Below are calculated values of minimum direct gap, density and volume per atom for 20 crystals that contain sulfur. The calculations used PBE+D3(BJ) in VASP 6.6.1.

| crystal | minimum direct gap (eV) | density (g/cm³) | volume per atom (Å³) |
|---|---|---|---|
| ZnPS3 (C2/m) | 2.424 | 3.311 | 19.313 |
| ZnCdP2S6 (C2) | 2.438 | 3.514 | 20.417 |
| ZrS2 (P6_3mc) | 1.447 | 3.886 | 22.125 |
| Zr5Se2S8 (P-3m1) | 0.952 | 4.322 | 22.295 |
| LiAgS (Cmcm) | 1.864 | 4.624 | 17.579 |
| InS (P6_3mc) | 0.779 | 4.643 | 26.266 |
| HfSn3S8 (C2/m) | 0.931 | 4.880 | 22.432 |
| AgSO3 (P2_1/m) | 1.478 | 4.898 | 12.743 |
| Ga4Te3S (P3m1) | 0.498 | 5.184 | 27.778 |
| GeSn2Se4S2 (Cm) | 0.454 | 5.443 | 23.392 |
| Hf2SnS6 (C2/m) | 1.326 | 5.578 | 22.097 |
| Sn2Se3S (Pm) | 0.715 | 5.649 | 24.811 |
| Mo2SeS3 (P2/m) | 1.289 | 5.680 | 17.885 |
| Li2Bi2SO3 (Imm2) | 1.840 | 5.687 | 18.683 |
| ZrHf2SeS5 (Cm) | 0.900 | 5.740 | 22.099 |
| HfS3 (P2_1/m) | 1.145 | 5.746 | 19.843 |
| PtSnSe2S2 (Pm) | 0.583 | 6.977 | 21.256 |
| Mo2TeSe2S (P-3m1) | 0.843 | 7.011 | 20.111 |
| W2SeS3 (P2_1/m) | 1.333 | 8.312 | 18.074 |
| W4Se7S (P3m1) | 1.109 | 9.348 | 19.544 |

In this table, the minimum direct gap tends to be smaller where the volume per atom is larger. Compare ZnCdP2S6 with Mo2SeS3. The volume per atom of ZnCdP2S6 is larger, at 20.417 Å³ versus 17.885 Å³. Its minimum direct gap, at 2.438 eV versus 1.289 eV, is larger all the same. ZnPS3 and W4Se7S are close in volume per atom: 19.313 Å³ and 19.544 Å³. In minimum direct gap they are far apart: 2.424 eV and 1.109 eV. The largest minimum direct gap here is 2.438 eV, for ZnCdP2S6. The smallest is 0.454 eV, for GeSn2Se4S2.